For 11 crystals of space group R-3m, the table gives minimum direct gaps as calculated with RPBE in GPAW 26.7.0. All structures come from an earlier relaxation with PBEsol, a different method. The column of mean atomic mass follows from the formula alone.

| crystal | mean atomic mass (u) | minimum direct gap (eV) |
|---|---|---|
| RhAgO2 | 60.7 | 0.7 |
| NaGaO2 | 31.2 | 3.7 |
| NaInCl4 | 46.6 | 2.5 |
| LiAlO2 | 16.5 | 6.7 |
| NaInO2 | 42.5 | 2.3 |
| RbKSn2O3 | 58.6 | 1.2 |
| Ca2IN | 55.3 | 2.5 |
| Hf5SiN8 | 73.8 | 1.3 |
| SiGe5N8 | 35.9 | 2.3 |
| Zn2AlGa3O8 | 35.4 | 3.1 |
| K4ZnAs2 | 53.1 | 1.1 |

As a rule, a higher mean atomic mass goes with a smaller minimum direct gap in this table. Against the trend, the minimum direct gap of NaInCl4 (2.5 eV) is larger than that of SiGe5N8 (2.3 eV), even though the mean atomic mass of NaInCl4 is higher, 46.6 u against 35.9 u. Looking at the minimum direct gap alone, the range runs from 0.7 eV for RhAgO2 to 6.7 eV for LiAlO2.